Selenium-doped crystals: change in volume per atom and distance to the site's neighbours

The change in volume per atom and distance to the site's neighbours given here for 13 selenium-doped crystals are calculated values, obtained with CHGNet 0.3.0 in the chgnet package.

```
crystal    crystal structure                      defect  change in volume (%)  mean distance to neighbours (Å)
Si2GeN4                   Pm  Se-doped, cell of 28 atoms                 3.730                           2.3050
ZnO              zinc blende  Se-doped, cell of 32 atoms                 4.080                           2.3864
ZnS              zinc blende  Se-doped, cell of 32 atoms                 0.938                           2.4567
MgZn5S6                 P3m1  Se-doped, cell of 36 atoms                 0.705                           2.5170
Mg2Zn3S5                 R3m  Se-doped, cell of 30 atoms                 0.926                           2.5223
AlP              zinc blende  Se-doped, cell of 32 atoms                -0.144                           2.5894
MgTe                wurtzite  Se-doped, cell of 36 atoms                -0.975                           2.6178
AlGa2Sb2P               P3m1  Se-doped, cell of 24 atoms                -1.252                           2.6238
Ge                  P6_3/mmc  Se-doped, cell of 48 atoms                 0.590                           2.6712
InN                 wurtzite  Se-doped, cell of 36 atoms                 3.382                           2.6732
GaInAs2                 P3m1  Se-doped, cell of 36 atoms                 0.235                           2.7236
Cs2TiPCl               P-6m2  Se-doped, cell of 35 atoms                -1.628                           2.7352
InSb             zinc blende  Se-doped, cell of 32 atoms                -0.756                           2.8946
```

A general tendency is observed for the distance to the site's neighbours to fall as the change in volume per atom rises. An exception is formed by Se-doped InN and Se-doped AlP: Se-doped InN has the larger change in volume per atom (3.382 % against -0.144 %), yet its distance to the site's neighbours is larger (2.6732 Å against 2.5894 Å). The change in volume per atom ranges from -1.628 % for Se-doped Cs2TiPCl to 4.080 % for Se-doped ZnO. For the 3 crystals that contain phosphorus, the mean change in volume per atom amounts to -1.008 %. For all others it is 1.286 %.